Here 7 films that contain nitrogen are listed with minimum direct gap, ionisation energy and electron affinity. These values were calculated in SIESTA 5.4.2 with vdW-DF2. The crystal structures had been relaxed beforehand with PBE.

| crystal | crystal structure | film | minimum direct gap (eV) | ionisation energy (eV) | electron affinity (eV) |
|---|---|---|---|---|---|
| MgSnN2(11-20) | P3m1 | 8.6 Å | 0.24 | 5.25 | 5.0 |
| B2PN(11-20) | R3m | 5.8 Å | 1.37 | 5.68 | 4.3 |
| ScInN2(010) | C2/m | 6.5 Å | 0.36 | 4.54 | 4.2 |
| MgSiN2(010) | Pna2_1 | 16.2 Å | 3.27 | 5.64 | 2.6 |
| Ga2PN(11-20) | P3m1 | 3.6 Å | 2.17 | 5.53 | 3.4 |
| Sc5GaN6(100) | C2/m | 13.5 Å | 0.33 | 3.64 | 3.3 |
| ZnGeN2(11-20) | R3m | 9.7 Å | 0.29 | 5.66 | 5.4 |

Crystals with a larger minimum direct gap mostly have a smaller electron affinity. The rule has exceptions. One exception is B2PN(11-20). Its minimum direct gap of 1.37 eV exceeds the 0.33 eV of Sc5GaN6(100). Its electron affinity, 4.3 eV, is nevertheless larger than the 3.3 eV of Sc5GaN6(100). The minimum direct gap ranges from 0.24 eV for MgSnN2(11-20) to 3.27 eV for MgSiN2(010).